Elemental crystals: Young's modulus and bulk modulus

Listed here are 12 elemental crystals with their Young's modulus and bulk modulus, all calculated with revPBE using GPAW 26.7.0.

| crystal | structure | Young's modulus (GPa) | bulk modulus (GPa) |
|---|---|---|---|
| Nb | bcc | 77.5 | 163.4 |
| Si | diamond | 149.8 | 85.8 |
| Ta | bcc | 174.8 | 188.9 |
| Pt | fcc | 154.0 | 232.5 |
| Mo | bcc | 303.7 | 250.7 |
| Ti | fcc | 99.9 | 104.9 |
| Ge | diamond | 95.9 | 57.1 |
| Cu | fcc | 124.8 | 126.6 |
| W | bcc | 381.0 | 297.6 |
| Au | fcc | 50.8 | 126.2 |
| Ir | fcc | 536.5 | 337.9 |
| Sn | diamond | 50.8 | 33.8 |

Where the Young's modulus is higher, the bulk modulus is generally higher too. One departure from the tendency involves Si and Nb. Although Si has the higher Young's modulus of the two, at 149.8 GPa against 77.5 GPa, its bulk modulus of 85.8 GPa is lower than the 163.4 GPa of Nb.